## Crystals of space group P6_3mc: mean nearest-neighbour distance, c-axis product of resistivity and mean free path and c-axis Drude plasma energy

For 8 crystals of space group P6_3mc, the table lists mean nearest-neighbour distance, c-axis product of resistivity and mean free path and c-axis Drude plasma energy as calculated at the PBEsol level in the unnamed code.

| crystal | mean nearest-neighbour distance (Å) | c-axis product of resistivity and mean free path (×10⁻¹⁶ Ω m²) | c-axis Drude plasma energy (eV) |
|---|---|---|---|
| LuAuSn | 2.81 | 123.927 | 1.39 |
| YAgSn | 2.86 | 117.074 | 1.37 |
| LuCdGe | 2.83 | 16.123 | 4.61 |
| MgAuSn | 2.75 | 15.736 | 5.44 |
| LaCdGe | 2.84 | 15.205 | 3.19 |
| NbNiGe | 2.46 | 9.273 | 3.81 |
| LuPdGe | 2.65 | 7.453 | 5.33 |
| LiZnGe | 2.58 | 6.350 | 9.17 |

The mean nearest-neighbour distance ranges from 2.46 Å for NbNiGe to 2.86 Å for YAgSn. As a rule, a larger mean nearest-neighbour distance goes with a larger c-axis product of resistivity and mean free path in this table, with some exceptions. LaCdGe goes against this. Its mean nearest-neighbour distance is larger than that of LuAuSn (2.84 Å against 2.81 Å), yet its c-axis product of resistivity and mean free path is smaller (15.205 ×10⁻¹⁶ Ω m² against 123.927 ×10⁻¹⁶ Ω m²).